The table below lists 9 point defects in crystals that contain germanium with their outward shift of the neighbours, defect formation energy and maximum shift of a host atom, all calculated with PBE in CP2K 2026.2.

| crystal | crystal structure | defect | mean outward shift of neighbours (Å) | defect formation energy (eV) | max. shift of a host atom (Å) |
|---|---|---|---|---|---|
| SiGe2 | C2/m | Si vacancy (next to 2 Ge and 2 Si), cell of 35 atoms | -0.5 | 2.3 | 2.06 |
| Si13Ge3 | Cm | Si vacancy (site 2 of 13), cell of 31 atoms | -0.1 | 3.0 | 0.44 |
| SiGe2Pb | P3m1 | Si vacancy, cell of 35 atoms | -0.4 | 0.0 | 0.40 |
| GeTe | R3m | Te vacancy, cell of 31 atoms | -0.3 | 2.6 | 0.36 |
| SiGe | Cm | Ge vacancy (site 3 of 5), cell of 29 atoms | -0.2 | 3.6 | 0.35 |
| Si7Ge | P-43m | Si vacancy (next to 1 Ge and 3 Si), cell of 31 atoms | -0.1 | 3.5 | 0.30 |
| SiGe2Sn | P-4m2 | Si-on-Ge antisite, cell of 32 atoms | 0.0 | 0.1 | 0.05 |
| SiGe5 | Cm | Si-on-Ge antisite (site 3 of 5), +1.5% biaxial strain in the (11-20) plane, cell of 24 atoms | 0.0 | -0.1 | 0.05 |
| Si3Ge4C | P3m1 | Ge-on-Si antisite (site 3 of 3), cell of 32 atoms | 0.0 | 0.1 | 0.04 |

The Si vacancy in SiGe2 has the largest maximum shift of a host atom of the table, 2.06 Å. At the other end is the Ge-on-Si antisite in Si3Ge4C, with 0.04 Å. Crystals with a larger outward shift of the neighbours mostly have a smaller maximum shift of a host atom, although this is a tendency rather than a strict rule. Compare the Si vacancy in Si13Ge3 with the Te vacancy in GeTe. Although the outward shift of the neighbours of the Si vacancy in Si13Ge3 (-0.1 Å) is larger than that of the Te vacancy in GeTe (-0.3 Å), the maximum shift of a host atom of the Si vacancy in Si13Ge3 (0.44 Å) is larger than that of the Te vacancy in GeTe (0.36 Å). Here the defects carry no charge, and any atom added or removed is exchanged with its pure element.